## Computed density and maximum zone-centre phonon frequency without LO shift for crystals of three elements

For 12 crystals of three elements, the table gives the density and maximum zone-centre phonon frequency without LO shift. The calculations used PET-MAD-S 1.6 as implemented in UPET. The column for mean atomic mass is derived from the formula alone.

| crystal | structure | density (g/cm³) | mean atomic mass (u) | max. phonon at Γ, no LO shift (cm⁻¹) |
|---|---|---|---|---|
| TaNb2W | Heusler | 13.05 | 137.65 | 184.77 |
| Au4N3F3 | C2 | 10.05 | 88.69 | 638.80 |
| LiAg2Ge | Heusler | 7.60 | 73.83 | 308.32 |
| HgZnTe2 | R3m | 6.78 | 130.29 | 172.60 |
| LaAlO3 | cubic perovskite | 6.59 | 42.78 | 652.69 |
| Ti2NbN3 | C2/m | 6.42 | 38.44 | 603.33 |
| LaRhSi3 | I4mm | 6.07 | 65.22 | 338.74 |
| YCuTe2 | I-42d | 5.12 | 101.91 | 178.39 |
| BeGeAs2 | R3m | 4.81 | 57.87 | 525.14 |
| Cd2IBr3 | P-6m2 | 4.51 | 98.57 | 186.33 |
| Cs2GeCl6 | Fm-3m | 3.32 | 61.24 | 296.23 |
| TaVS5 | I4mm | 2.94 | 56.03 | 464.54 |

Of all entries, LaAlO3 has the highest maximum zone-centre phonon frequency without LO shift (652.69 cm⁻¹). HgZnTe2 has the lowest (172.60 cm⁻¹). There is a tendency for the maximum zone-centre phonon frequency without LO shift to decrease as the mean atomic mass increases. Au4N3F3 and Cs2GeCl6 go against this tendency. The mean atomic mass of Au4N3F3 is higher (88.69 u against 61.24 u), yet its maximum zone-centre phonon frequency without LO shift is higher (638.80 cm⁻¹ against 296.23 cm⁻¹).